Calculated electron affinity, band gap and ionisation energy of films with (110) faces

The table lists the calculated electron affinity, band gap and ionisation energy of 9 films with (110) faces. All values were obtained with SCAN in GPAW. Structural relaxation was carried out with r2SCAN before the calculations reported here.

| crystal | crystal structure | film | electron affinity (eV) | band gap (eV) | ionisation energy (eV) |
|---|---|---|---|---|---|
| GaSb(110) | zinc blende | 11.0 Å | 4.145 | 0.50 | 4.64 |
| Al2SbAs(110) | – | 9 Å, As at the surface | 4.093 | 1.12 | 5.21 |
| AlAs(110) | zinc blende | 6.0 Å | 5.019 | 0.57 | 5.59 |
| Li2S(110) | antifluorite | 22.1 Å | 1.730 | 3.98 | 5.71 |
| GeSnSe2(110) | Cmc2_1 | 12.5 Å | 3.663 | 1.24 | 4.91 |
| BeS(110) | zinc blende | 15.5 Å | 3.475 | 3.29 | 6.77 |
| Al2SbP(110) | – | 9 Å, P at the surface | 4.236 | 1.03 | 5.27 |
| AlSb(110) | – | 9 Å, Sb at the surface | 4.122 | 0.98 | 5.11 |
| SnPbTe2(110) | P4/mmm | 9.6 Å | 3.841 | 0.36 | 4.20 |

Where the electron affinity is larger, the band gap is mostly smaller. Counter to this tendency, the band gap of Al2SbP(110) (1.03 eV) is larger than that of SnPbTe2(110) (0.36 eV), even though the electron affinity of Al2SbP(110) is larger (4.236 eV vs 3.841 eV). A mean electron affinity of 4.367 eV is obtained for the 4 crystals that contain aluminium, compared with 3.371 eV for the rest.